## Point defects in crystals that contain oxygen compared by gap between filled and empty levels and maximum atomic spin moment

For 6 point defects in crystals that contain oxygen, we calculated the gap between filled and empty levels and maximum atomic spin moment with PBE in CP2K, and the results are listed in the table. Keep in mind that the structures were not relaxed with the same method: the relaxation was done with r2SCAN.

| crystal | crystal structure | defect | gap between filled and empty levels (eV) | max. spin moment of an atom (μB) |
|---|---|---|---|---|
| Mg2Hf3O8 | P6_3mc | Hf vacancy, cell of 25 atoms | 0.0 | 0.0 |
| WMoO6 | P4mm | O vacancy (next to 1 W), cell of 31 atoms | 0.0 | 0.0 |
| Na3ClO | Pm-3m | Se-doped, cell of 40 atoms | 0.0 | 0.3 |
| TeO2 | P4_12_12 | F interstitial, cell of 25 atoms | 0.1 | 0.4 |
| NaNO2 | Imm2 | 25% C | 0.9 | 0.5 |
| Ta2O5 | Cmmm | As-doped, cell of 28 atoms | 0.4 | 0.9 |

As a rule, the crystals with a larger gap between filled and empty levels also have a larger maximum atomic spin moment, though the rule is not strict. The tendency does not hold everywhere. Take NaNO2 with 25% C and As-doped Ta2O5: NaNO2 with 25% C has the larger gap between filled and empty levels, 0.9 eV against 0.4 eV, but its maximum atomic spin moment of 0.5 μB is smaller than the 0.9 μB of As-doped Ta2O5.